Here we look at 7 crystals of space group Cm. Their band gaps, as listed below, are results of calculations with LDA, performed in GPAW. The crystal structures used here had previously been relaxed with PBEsol. We should point out that the mean atomic mass is simply obtained from the formula and was not calculated.

```
crystal	mean atomic mass (u)	band gap (eV)
AlGa4BSb6	87.27	0.000
Ge2BiSbTe5	123.78	0.000
AlSbN2	44.19	1.096
Mg2SiGeO6	24.53	0.510
Ge3Sn2Te4Se	104.47	0.157
Ca2Si2P3Br3	46.90	0.000
Al2GaN3	27.62	3.379
```

Broadly speaking, the band gap decreases as the mean atomic mass increases in this set, so that a higher mean atomic mass generally means a smaller band gap. The trend does not hold for Ge3Sn2Te4Se and Ca2Si2P3Br3. Although the mean atomic mass of Ge3Sn2Te4Se is higher (104.47 u compared with 46.90 u), its band gap of 0.157 eV is larger than the 0.000 eV of Ca2Si2P3Br3. Averaged over the 3 crystals that contain aluminium, the band gap comes to 1.492 eV, compared with 0.167 eV for the others.